Using the unnamed code at the r2SCAN+D3(BJ) level, we obtain the surface energy, band gap and electron affinity of 10 films with (100) faces, listed in the table.

```
crystal         crystal structure    film  surface energy (J/m²)  band gap (eV)  electron affinity (eV)
BaCdPF(100)                P4/nmm  13.1 Å                  0.885           1.39                    2.30
ZnCd2Se2S(100)              I-4m2   8.4 Å                  0.525           1.94                    4.02
SrCaO4(100)                  I422  12.1 Å                  1.272           2.93                    1.04
KLaHf2O6(100)               I-42m  11.4 Å                  1.472           4.30                    1.89
Ga2O3(100)                   Pbcn   3.7 Å                  1.638           2.44                    4.40
SiC(100)                     C2/m  10.0 Å                  1.574           0.95                    3.36
V2O5(100)                    Pmmn   8.8 Å                  0.912           1.73                    5.69
AlGa4P5(100)                 Imm2   7.8 Å                  1.100           1.55                    4.12
NaScZn4N4(100)               P2/m  17.3 Å                  1.077           1.20                    2.55
La4S3N2(100)                 Pnnm  13.6 Å                  1.348           0.74                    2.29
```

The band gap does not follow the electron affinity in any clear way across these crystals. Averaging over the 4 crystals that contain oxygen, we obtain a band gap of 2.85 eV. The remaining crystals average 1.29 eV.